Each row of the table is one of 20 crystals that contain nitrogen, and the columns give the electronic permittivity, shear modulus and mean nearest-neighbour distance. All values come from calculations with PBEsol, run in VASP 6.6.1.

```
crystal      structure  electronic relative permittivity  shear modulus (GPa)  mean nearest-neighbour distance (Å)
AlGaB2N4          P3m1                              5.19               139.82                               1.6742
YScInN3           Imm2                              9.54               105.61                               2.2860
ScAl6GaN8        F-43m                              5.19                95.34                               1.9121
Al4InN5           R-3m                              5.99               178.21                               2.0669
Si3Ge2SnN8          Pm                              4.94                77.10                               1.7842
Sr2SiCN4          C2/m                              4.02                16.84                               1.6996
ScAl2InN4          R3m                              7.53               139.32                               2.1338
Zr2CN4           P-3m1                              7.05                33.48                               1.7259
GaN          NiAs type                              8.84                53.13                               2.1289
ScAl2GaN4         P3m1                              5.63                73.84                               1.9260
GaN          rock salt                              8.13               153.52                               2.1113
K2Li2HfTiN4      I-42m                              5.39                25.21                               2.1545
ZrTiSi2N4O2         P1                              4.81                48.69                               1.7173
Zn2InPN4           I-4                              5.98                84.15                               1.8174
TiCdN2           I-42d                              8.09                46.09                               2.0025
HfGeN2O             Cc                              4.18                34.02                               1.8251
ScAl2GaN4          R3m                              7.29               158.03                               2.0836
HfZnGa2N4        I-42m                              6.46                67.18                               1.9801
ScInN2           P-4m2                              6.88                44.16                               2.1104
ScAlGa2N4         P2/m                              7.91               134.60                               2.0903
```

The electronic permittivity ranges from 4.02 for Sr2SiCN4 to 9.54 for YScInN3. There is a tendency, with some exceptions, for the electronic permittivity to be higher in crystals where the mean nearest-neighbour distance is larger.

Not every pair follows the trend. K2Li2HfTiN4, whose mean nearest-neighbour distance is larger than that of TiCdN2 (2.1545 Å versus 2.0025 Å), has an electronic permittivity of 5.39, which is lower than the 8.09 found for TiCdN2. Zr2CN4 and ZrTiSi2N4O2 have nearly the same mean nearest-neighbour distance (1.7259 Å and 1.7173 Å), but clearly different values of the electronic permittivity: 7.05 and 4.81.